Results for crystals that contain sulfur: band gaps

GPAW 26.7.0 was used with PBEsol to calculate the band gaps of 6 crystals that contain sulfur. The table gives the results. The structures used here come from an earlier relaxation with rev-vdW-DF2. The mean atomic mass was worked out from the formula. The calculations did not produce it.

\begin{tabular}{lrr}
\hline
crystal & mean atomic mass (u) & band gap (eV) \\
\hline
CdPbSeS (P-6m2) & 108 & 0.000 \\
LuSBr (Pmmn) & 96 & 2.595 \\
Sn2SeS (Amm2) & 87 & 0.341 \\
Zr4Se5S3 (P3m1) & 71 & 0.159 \\
Ge2SeS (P2\_1/m) & 64 & 0.858 \\
FeNiP2S6 (C2) & 37 & 0.000 \\
\hline
\end{tabular}

The mean atomic mass and the band gap are not clearly related here.